The density of states near the Fermi level, work function, band gap and mean nearest-neighbour distance given here for 7 films with (11-20) faces that contain lead are calculated values (PBEsol, the unnamed code).

| crystal | crystal structure | film | DOS within 0.2 eV of the Fermi level (states/eV per atom) | work function (eV) | band gap (eV) | mean nearest-neighbour distance (Å) |
|---|---|---|---|---|---|---|
| ThPb(11-20) | R-3m | 8.7 Å | 0.871 | 3.3 | 0.0 | 3.31 |
| Th5In2Pb3(11-20) | – | 9 Å, In at the surface | 1.134 | 3.3 | 0.0 | 3.28 |
| Th5Sn2Pb3(11-20) | – | 9 Å, Sn at the surface | 0.839 | 3.3 | 0.0 | 3.28 |
| Th5Ge2Pb3(11-20) | – | 9 Å, Ge at the surface | 0.819 | 3.1 | 0.0 | 3.15 |
| Ge3Pb(11-20) | P3m1 | 6.3 Å | 0.469 | 4.8 | 0.0 | 2.59 |
| GePb2C(11-20) | R3m | 6.1 Å | 0.319 | 3.4 | 0.0 | 2.18 |
| GeSnPb3C3(11-20) | P3m1 | 5.9 Å | 0.377 | 4.2 | 0.0 | 2.12 |

The mean nearest-neighbour distance tends to increase with the density of states near the Fermi level: crystals whose density of states near the Fermi level is higher mostly have a larger mean nearest-neighbour distance. One deviation concerns Th5In2Pb3(11-20) and ThPb(11-20): with 1.134 states/eV per atom against 0.871 states/eV per atom, Th5In2Pb3(11-20) has the higher density of states near the Fermi level, yet its mean nearest-neighbour distance, 3.28 Å, is smaller than the 3.31 Å of ThPb(11-20). ThPb(11-20) has the largest mean nearest-neighbour distance of all entries, 3.31 Å, while GeSnPb3C3(11-20) has the smallest mean nearest-neighbour distance, 2.12 Å.